**The minimum direct gaps of crystals of space group P4/mmm**

The table summarizes TASK results from VASP for the minimum direct gaps of 13 crystals of space group P4/mmm. All calculations start from structures that had already been relaxed with r2SCAN. The mean atomic mass in the table requires no calculation, since it follows from the formula.

| crystal | mean atomic mass (u) | minimum direct gap (eV) |
|---|---|---|
| HfSnPb2O6 | 81 | 4.0 |
| ZrSnPb2O6 | 72 | 3.9 |
| Ba2ZrHfO6 | 64 | 4.7 |
| Ba2HfTiO6 | 60 | 2.8 |
| BaHfAl2O6 | 47 | 3.6 |
| Sr2ZrTiO6 | 41 | 3.0 |
| BaAl2SnO6 | 41 | 0.4 |
| Sc3InN4 | 38 | 1.2 |
| BaZrAl2O6 | 38 | 3.0 |
| BaTiAl2O6 | 34 | 1.1 |
| Ca2ZrTiO6 | 32 | 2.8 |
| Mg2ZrTiO6 | 28 | 2.2 |
| MgScNO | 25 | 1.7 |

Broadly, crystals with a higher mean atomic mass also tend to have a larger minimum direct gap. Still, there are departures from the trend, such as BaAl2SnO6 and Ca2ZrTiO6. Here BaAl2SnO6 has the higher mean atomic mass, at 41 u against 32 u, while its minimum direct gap is smaller, at 0.4 eV against 2.8 eV. Down the group, the minimum direct gap increases step by step: Mg2ZrTiO6 2.2 eV, Ca2ZrTiO6 2.8 eV, Sr2ZrTiO6 3.0 eV. Calculations of this kind do not tell us whether all of these crystals can actually be made, and some of them exist only on paper.